**Net spin moment per atom and volume per atom for a set of crystals that contain sodium**

For 7 crystals that contain sodium, the net spin moment per atom and volume per atom given below were obtained from r2SCAN calculations carried out in VASP.

| crystal | net moment per atom (μB) | volume per atom (Å³) |
|---|---|---|
| NaCrS2 (R-3m) | 0.75 | 17.780 |
| NaMnF3 (cubic perovskite) | 1.00 | 14.123 |
| Na6Mn2AsPC2O14 (Pm) | 0.38 | 12.042 |
| NaCrSe2 (R-3m) | 0.75 | 20.644 |
| NaV2O5 (Cmcm) | 0.12 | 13.991 |
| Na3MnPCO7 (P2_1/m) | 0.38 | 11.752 |
| NaY2FeO6 (R-3) | 0.30 | 11.632 |

A larger volume per atom is, for most entries, accompanied by a larger net spin moment per atom. The trend does not hold for NaV2O5 and Na3MnPCO7. Although the volume per atom of NaV2O5, 13.991 Å³, is larger than that of Na3MnPCO7, 11.752 Å³, the net spin moment per atom of NaV2O5 (0.12 μB) is smaller than that of Na3MnPCO7 (0.38 μB). The mean volume per atom is 12.354 Å³ for the 4 crystals that contain oxygen and 17.516 Å³ for all other crystals in the table. Among these crystals, NaCrSe2 has the largest volume per atom (20.644 Å³) and NaY2FeO6 the smallest volume per atom (11.632 Å³). For NaMnF3 and NaV2O5, the volume per atom is almost the same (14.123 Å³ versus 13.991 Å³), whereas the net spin moment per atom differs clearly (1.00 μB versus 0.12 μB).